Point defects in crystals that contain silicon: change in volume per atom and distance to the site's neighbours

Listed here are 8 point defects in crystals that contain silicon together with their change in volume per atom and distance to the site's neighbours, each calculated with PET-OMat-S in UPET.

| crystal | crystal structure | defect | change in volume (%) | mean distance to neighbours (Å) |
|---|---|---|---|---|
| Cu2HgSiTe4 | I-42m | Sb-doped, cell of 32 atoms | 1.459 | 3.0176 |
| Si2Ge | P3m1 | Sb-doped, cell of 36 atoms | 1.414 | 2.5932 |
| PdPt3Si2 | C222 | 12.5% As | 1.632 | 2.5628 |
| Ni4Si3Ge | Pmm2 | 16.7% As | 2.533 | 2.5573 |
| Ca3SiO5 | R3m | Na-doped, cell of 27 atoms | -0.811 | 2.5011 |
| CaSi2 | R-3m | Al-doped, cell of 24 atoms | 1.159 | 2.4170 |
| Si3Ge | P3m1 | 2.78% P | -0.391 | 2.3808 |
| Si3GeC2 | P3m1 | Sb-doped, cell of 24 atoms | 3.373 | 2.2087 |

For these crystals, knowing the change in volume per atom gives little indication of the distance to the site's neighbours. Of the crystals in the table, Sb-doped Si3GeC2 has the largest change in volume per atom (3.373 %) and Na-doped Ca3SiO5 the smallest (-0.811 %).